# Calculated formation energy and volume per atom for a set of crystals of space group P4/mmm

For 14 crystals of space group P4/mmm, formation energy and volume per atom were calculated with MACE-MPA-0 in MACE and are tabulated below.

<table>
<tr><th>crystal</th><th>formation energy (eV/atom)</th><th>volume per atom (Å³)</th></tr>
<tr><td>LuMgNO</td><td>−2.303</td><td>11.8</td></tr>
<tr><td>NbVMo2</td><td>−0.079</td><td>15.8</td></tr>
<tr><td>Pt2TeSe</td><td>−0.120</td><td>20.6</td></tr>
<tr><td>Sr2ZrOsO6</td><td>−2.566</td><td>13.8</td></tr>
<tr><td>InPt5Si</td><td>−0.549</td><td>16.2</td></tr>
<tr><td>RuMoN2</td><td>0.306</td><td>10.0</td></tr>
<tr><td>Al2CuRh3</td><td>−0.746</td><td>13.4</td></tr>
<tr><td>GeSnSeS</td><td>−0.265</td><td>24.0</td></tr>
<tr><td>Ba2ZnHgO4</td><td>−1.868</td><td>19.4</td></tr>
<tr><td>GdYN2</td><td>−1.691</td><td>15.2</td></tr>
<tr><td>InNi2Ag</td><td>0.028</td><td>14.8</td></tr>
<tr><td>Na2NbSbO6</td><td>−2.110</td><td>12.6</td></tr>
<tr><td>Mn2GaAu</td><td>−0.054</td><td>15.2</td></tr>
<tr><td>CoRu2Mo</td><td>0.025</td><td>13.5</td></tr>
</table>

RuMoN2 has the highest formation energy (0.306 eV/atom), Sr2ZrOsO6 the lowest (−2.566 eV/atom). Formation energy and volume per atom show no clear relation in this table. Averaged over the 4 crystals that contain oxygen, the formation energy is −2.212 eV/atom. The remaining crystals average −0.315 eV/atom.